This memo reports Fermi velocity and bulk modulus for 9 crystals of three elements. All values come from PBEsol calculations in the unnamed plane-wave code.

```
crystal            mean Fermi velocity (×10⁵ m/s)  bulk modulus (GPa)
CuPtMo2 (P4mm)                               2.77               251.9
VWC2 (Pmm2)                                  2.99               345.8
AlNi2Mo (Heusler)                            3.26               217.1
TiNbAl2 (I-4m2)                              3.28               135.7
AgPtMo2 (Pmm2)                               3.81               250.4
ZrNbSi2 (R-3m)                               3.84               139.6
NiIrRu2 (P3m1)                               3.95               321.0
NbPtRu2 (P4/mmm)                             4.58               299.5
TaNbW2 (Cmm2)                                5.93               252.9
```

The Fermi velocity ranges from 2.77 ×10⁵ m/s for CuPtMo2 up to 5.93 ×10⁵ m/s for TaNbW2. The table shows no clear relation between the Fermi velocity and the bulk modulus.